For 8 crystals of space group C2, we calculated the static permittivity and refractive index with PBEsol, using VASP 6.6.1. The results are collected in the table below.

| crystal | static relative permittivity | long-wavelength refractive index |
|---|---|---|
| ZrSi3Ge2N8 | 14 | 2.4 |
| Cs3RbO4 | 7 | 1.8 |
| TiGe2O6 | 7 | 1.8 |
| Y2ScCu2AgO6 | 12 | 2.3 |
| B3SbO6 | 9 | 1.9 |
| SiGe3O8 | 5 | 1.7 |
| B3BiO6 | 8 | 1.9 |
| B3AsO6 | 9 | 1.8 |

The static permittivity is highest for ZrSi3Ge2N8 (14) and lowest for SiGe3O8 (5). Crystals with a higher static permittivity tend to have a higher refractive index as well, though not necessarily without exceptions. The trend does not hold for B3AsO6 and B3BiO6. Although the static permittivity of B3AsO6 is higher (9 versus 8), its refractive index (1.8) is lower than that of B3BiO6 (1.9).